Films with (001) faces: density of states near the Fermi level, maximum atomic spin moment and work function

Here are 9 films with (001) faces with their density of states near the Fermi level, maximum atomic spin moment and work function. The values come from AM05 calculations run in SIESTA. Before these calculations, the structures had been relaxed with PBEsol, which is another method.

| crystal | crystal structure | film | DOS within 0.2 eV of the Fermi level (states/eV per atom) | max. spin moment of an atom (μB) | work function (eV) |
|---|---|---|---|---|---|
| CoRu(001) | – | 8 Å, Ru at the surface | 1.7 | 1.6 | 5.253 |
| FeCo(001) | – | 8 Å, Fe at the surface | 1.4 | 2.6 | 4.643 |
| CoPt(001) | Pmma | 9.1 Å | 1.3 | 1.9 | 5.305 |
| Fe(001) | bcc | 8.4 Å | 1.3 | 3.1 | 3.605 |
| TiAu2(001) | I4/mmm | 4.2 Å | 1.2 | 0.8 | 4.775 |
| FeCo3(001) | C2/c | 8.1 Å | 1.1 | 2.7 | 4.892 |
| MnAs(001) | Pnma | 6.0 Å | 0.8 | 2.8 | 4.760 |
| MnSi(001) | P2_13 | 6.7 Å | 0.6 | 2.8 | 4.146 |
| Sr2VO4(001) | I4/mmm | 6.3 Å | 0.4 | 0.6 | 1.134 |

As far as this table goes, the maximum atomic spin moment doesn't follow the work function in any consistent way. Fe(001) has the largest maximum atomic spin moment in the table (3.1 μB), and Sr2VO4(001) has the smallest maximum atomic spin moment (0.6 μB). Taking the 3 crystals that contain iron as one group, their mean maximum atomic spin moment is 2.8 μB, while the other crystals average 1.8 μB. A similar work function doesn't mean a similar maximum atomic spin moment here. TiAu2(001) and MnAs(001) have 4.775 eV and 4.760 eV, but 0.8 μB and 2.8 μB.